The following 9 crystals of space group P1 were calculated with GLLB-SC in GPAW 26.7.0. The table gives their effective electron mass, effective hole mass and band gap. Geometries come from a prior relaxation with r2SCAN.

| crystal | electron mass (mₑ) | hole mass (mₑ) | band gap (eV) |
|---|---|---|---|
| CdHg5S6 | 0.457 | 1.487 | 2.338 |
| Zn2CdHg2PbS6 | 0.471 | 0.650 | 1.532 |
| Ta2SbAsO8 | 1.768 | 1.360 | 3.999 |
| Zn3CdHg2S6 | 0.153 | 0.373 | 1.945 |
| ZrZn4SiGeSnN8 | 0.277 | 0.669 | 3.062 |
| Zn4SiGeSn2N8 | 0.183 | 0.508 | 2.341 |
| Zn3Cd2HgS6 | 0.172 | 0.420 | 2.364 |
| Ga2TeSe2 | 0.177 | 0.371 | 2.095 |
| ZrSnTeS3 | 0.648 | 1.665 | 1.753 |

Knowing the band gap of a crystal here says little about its effective hole mass. Across the table, Ta2SbAsO8 is at the top end of the band gap range with 3.999 eV, and Zn2CdHg2PbS6 is at the bottom end with 1.532 eV.